**Formation energy and minimum optical phonon frequency of crystals of three elements**

The following table reports the formation energy and minimum optical phonon frequency of 12 crystals of three elements. All values were computed at the PET-OMAD-S level with UPET.

```json
[
  {"crystal": "MgPbS2 (I4/mcm)", "formation energy (eV/atom)": -0.86, "min. optical phonon at Γ (cm⁻¹)": -59},
  {"crystal": "HfSnSe4 (Imma)", "formation energy (eV/atom)": -0.79, "min. optical phonon at Γ (cm⁻¹)": 31},
  {"crystal": "ScNbC2 (R-3m)", "formation energy (eV/atom)": -0.68, "min. optical phonon at Γ (cm⁻¹)": 204},
  {"crystal": "Ta4VC5 (R-3m)", "formation energy (eV/atom)": -0.64, "min. optical phonon at Γ (cm⁻¹)": 82},
  {"crystal": "ZrTi7Si8 (Amm2)", "formation energy (eV/atom)": -0.61, "min. optical phonon at Γ (cm⁻¹)": -47},
  {"crystal": "Cd4SeS3 (P3m1)", "formation energy (eV/atom)": -0.61, "min. optical phonon at Γ (cm⁻¹)": 30},
  {"crystal": "ScIn2N3 (P-3m1)", "formation energy (eV/atom)": -0.57, "min. optical phonon at Γ (cm⁻¹)": 109},
  {"crystal": "LiBSe2 (P3m1)", "formation energy (eV/atom)": -0.31, "min. optical phonon at Γ (cm⁻¹)": 89},
  {"crystal": "Ge4TeSe3 (R3m)", "formation energy (eV/atom)": -0.19, "min. optical phonon at Γ (cm⁻¹)": 56},
  {"crystal": "InAuP2 (R3m)", "formation energy (eV/atom)": 0.07, "min. optical phonon at Γ (cm⁻¹)": 39},
  {"crystal": "CuAgRu (I4mm)", "formation energy (eV/atom)": 0.38, "min. optical phonon at Γ (cm⁻¹)": 110},
  {"crystal": "InGeB (P6_3/mmc)", "formation energy (eV/atom)": 0.42, "min. optical phonon at Γ (cm⁻¹)": -30}
]
```

Within this set, the minimum optical phonon frequency does not vary in any consistent way with the formation energy. Averaged over the 3 crystals that contain indium, the formation energy is -0.03 eV/atom, and over the others -0.48 eV/atom. The highest formation energy in the table is that of InGeB, at 0.42 eV/atom, whereas MgPbS2, at -0.86 eV/atom, has the lowest. Where a phonon frequency in the table is negative, it stands for an imaginary frequency. This implies that the structure is unstable in the form in which it was computed.